Calculated distance to the site's neighbours, change in volume per atom and substitution energy for point defects in crystals that contain aluminium

The table below lists the distance to the site's neighbours, change in volume per atom and substitution energy of 9 point defects in crystals that contain aluminium, all calculated with PET-OMat-S in UPET.

| crystal | crystal structure | defect | mean distance to neighbours (Å) | change in volume (%) | substitution energy (eV) |
|---|---|---|---|---|---|
| HfAl3 | I4/mmm | Si-doped, cell of 32 atoms | 2.88 | -0.391 | 0.06 |
| GaAlP2 | R3m | Te-doped, cell of 28 atoms | 2.68 | 2.470 | 0.76 |
| ScAl | CsCl type | Ni-doped, cell of 32 atoms | 2.68 | -1.992 | 0.58 |
| Al2Ga2InAs5 | Imm2 | Sn-doped, cell of 30 atoms | 2.66 | 1.894 | 0.82 |
| AlPt | P2_13 | Mn-doped, cell of 32 atoms | 2.65 | -0.250 | 1.85 |
| AlB2 | P6/mmm | Pb-doped, cell of 54 atoms | 2.58 | 4.223 | 5.07 |
| Al2Pt | I4/mmm | Cu-doped, +1% biaxial strain in the (001) plane, cell of 24 atoms | 2.54 | -0.965 | 2.15 |
| Al3GaInAs5 | R3m | Zn-doped, cell of 40 atoms | 2.45 | -1.332 | 0.03 |
| AlGa7N8 | Cm | Si-doped, cell of 48 atoms | 2.25 | 3.324 | 5.19 |

- There is a tendency here: where the substitution energy is higher, the change in volume per atom is mostly larger as well.
- One exception is Cu-doped Al2Pt compared with Te-doped GaAlP2. Although the substitution energy of Cu-doped Al2Pt is higher, at 2.15 eV against 0.76 eV, its change in volume per atom of -0.965 % is smaller than the 2.470 % of Te-doped GaAlP2.
- The substitution energy spans from 0.03 eV for Zn-doped Al3GaInAs5 up to 5.19 eV for Si-doped AlGa7N8.

The defects are neutral, and their energies refer to atoms exchanged with the pure elements.